Point defects in crystals that contain gold and their computed change in volume per atom, distance to the site's neighbours and density of states near the Fermi level

This table covers 11 point defects in crystals that contain gold. The columns give change in volume per atom, distance to the site's neighbours and density of states near the Fermi level, calculated with PBEsol using the unnamed code.

| crystal | crystal structure | defect | change in volume (%) | mean distance to neighbours (Å) | DOS within 0.4 eV of the Fermi level (states/eV per atom) |
|---|---|---|---|---|---|
| LaAu | Cmcm | 12.5% Y, −0.5% biaxial strain in the (001) plane | -1.325 | 3.0741 | 0.827 |
| Ti3Au | Pm-3n | 12.5% Ni | -1.095 | 2.7588 | 1.117 |
| AuPt | WC type | Cu-doped, cell of 36 atoms | -0.869 | 2.7827 | 0.582 |
| Hf2Au | I4/mmm | Ti-doped, −0.75% biaxial strain in the (001) plane, cell of 27 atoms | -0.611 | 3.0214 | 0.501 |
| NbAu2 | P6/mmm | 5.56% Pt | -0.472 | 2.8276 | 0.329 |
| Nb3Au2 | I4/mmm | Pt-doped, cell of 25 atoms | -0.348 | 2.9963 | 0.684 |
| Au5Sn | R32 | Ti-doped, cell of 24 atoms | -0.213 | 2.8956 | 0.410 |
| Ti2CuAuSi4 | P-4m2 | Ta-doped, cell of 32 atoms | 0.424 | 2.7873 | 0.404 |
| Au | fcc | 1.85% Ca | 0.732 | 2.9291 | 0.290 |
| Zn5Au | P-62m | 6.67% Al | 1.662 | 2.7533 | 0.199 |
| CuAu2Sn3 | R-3c | 12.5% In | 2.189 | 2.8928 | 0.363 |

- On the whole, the change in volume per atom drops as the density of states near the Fermi level rises.
- The tendency does not hold for Pt-doped Nb3Au2 and Ti-doped Hf2Au. Pt-doped Nb3Au2 has a higher density of states near the Fermi level (0.684 states/eV per atom vs. 0.501 states/eV per atom). Its change in volume per atom is nonetheless larger (-0.348 % vs. -0.611 %).
- The largest change in volume per atom belongs to CuAu2Sn3 with 12.5% In. The smallest belongs to LaAu with 12.5% Y.